Using GPAW 26.7.0 and the r2SCAN method, we computed the effective electron mass and minimum direct gap for 9 crystals that contain tellurium, and the table gathers them in one place. Before these calculations, each structure was relaxed with another method, PBEsol. Only the mean atomic mass does not come from the calculations, since it is determined by the formula.

```
crystal    structure  electron mass (mₑ)  minimum direct gap (eV)  mean atomic mass (u)
Zn2TeS          P3m1               0.183                    0.766                 72.60
MgTe3        P-42_1m               0.195                    0.981                101.78
MgZn2TeS2       P3m1               0.199                    1.011                 57.80
Ga2HgTe4         I-4               0.278                    1.228                121.49
ZnGa2Te4         I-4               0.350                    1.585                102.18
CsYTe2          R-3m               0.438                    2.349                119.25
ZnTeO4         F-43m               0.321                    2.485                 42.83
RbPTeH2O3         Cm               0.736                    3.403                 36.76
KPTeH2O3          Cm               0.736                    3.555                 30.96
```

If we separate the 3 crystals that contain oxygen from the rest, the mean effective electron mass comes to 0.598 mₑ for that group and 0.274 mₑ for the others. As a rule of thumb, the minimum direct gap follows the effective electron mass here. A crystal whose effective electron mass is larger mostly has a minimum direct gap that is larger. One exception is ZnGa2Te4. Its effective electron mass of 0.350 mₑ is larger than the 0.321 mₑ of ZnTeO4, but its minimum direct gap, at 1.585 eV, is smaller than that of ZnTeO4, at 2.485 eV. It is worth keeping in mind that such calculations cannot tell whether every one of these crystals can be produced. Some of them are known only from theory.